# Debye temperature and maximum zone-centre phonon frequency without LO shift calculated for crystals of space group P-6m2

The following table gathers 10 crystals of space group P-6m2. For each of them, the Debye temperature and maximum zone-centre phonon frequency without LO shift were obtained by calculation with PET-MAD-S 1.6 in UPET 0.3.1.

\begin{tabular}{lrr}
\hline
crystal & elastic Debye temperature (K) & max. phonon at Γ, no LO shift (cm⁻¹) \\
\hline
ScV2IN2 & 473 & 467 \\
TiRuWC & 433 & 667 \\
TiAl2Ag & 402 & 331 \\
HfRuWC & 379 & 616 \\
K2ZnCdP2 & 308 & 322 \\
Al3Cd & 275 & 309 \\
BaAlGa & 258 & 263 \\
Na6BiAs & 195 & 211 \\
ScZn2Te3F & 192 & 282 \\
LaPtSb & 190 & 184 \\
\hline
\end{tabular}

Of all the crystals in the table, TiRuWC has the highest maximum zone-centre phonon frequency without LO shift, 667 cm⁻¹, and LaPtSb the lowest, 184 cm⁻¹. As a broad tendency, the crystals with the higher Debye temperature are also those with the higher maximum zone-centre phonon frequency without LO shift, but the tendency admits exceptions. ScV2IN2 is an exception: its Debye temperature is higher than that of TiRuWC (473 K against 433 K), yet its maximum zone-centre phonon frequency without LO shift is lower, 467 cm⁻¹ against 667 cm⁻¹.